Calculated densities of states near the Fermi level of crystals of two elements

Below are the densities of states near the Fermi level of 13 crystals of two elements. They were calculated with HSE06. The program was the unnamed code. The structures used here were not relaxed with the same method. Their relaxation had been done with PBEsol. Unlike the other columns, the mean atomic mass does not come from the calculations. It is read off the formula.

```
crystal  structure  DOS within 0.2 eV of the Fermi level (states/eV per atom)  mean atomic mass (u)
InAu2       I4/mmm                                                      0.297                 169.6
Au2Pd       I4/mmm                                                      0.201                 166.8
CoW      CsCl type                                                      0.432                 121.4
Mn3Ir     P6_3/mmc                                                      0.837                  89.3
CoAg          R-3m                                                      0.490                  83.4
AlSb     NiAs type                                                      0.300                  74.4
MnGa4        Im-3m                                                      0.223                  66.8
Ti3Sn        Pm-3n                                                      1.246                  65.6
CoCu     CsCl type                                                      0.408                  61.2
Mn3Ga     P6_3/mmc                                                      0.396                  58.6
FeCo     CsCl type                                                      0.160                  57.4
Mn3Al     P6_3/mmc                                                      0.321                  47.9
MnB           Cmcm                                                      0.265                  32.9
```

Sorting these crystals by density of states near the Fermi level gives no clear pattern in the mean atomic mass. No crystal in the table has a density of states near the Fermi level above that of Ti3Sn, which is 1.246 states/eV per atom. None has a density of states near the Fermi level below that of FeCo, which is 0.160 states/eV per atom.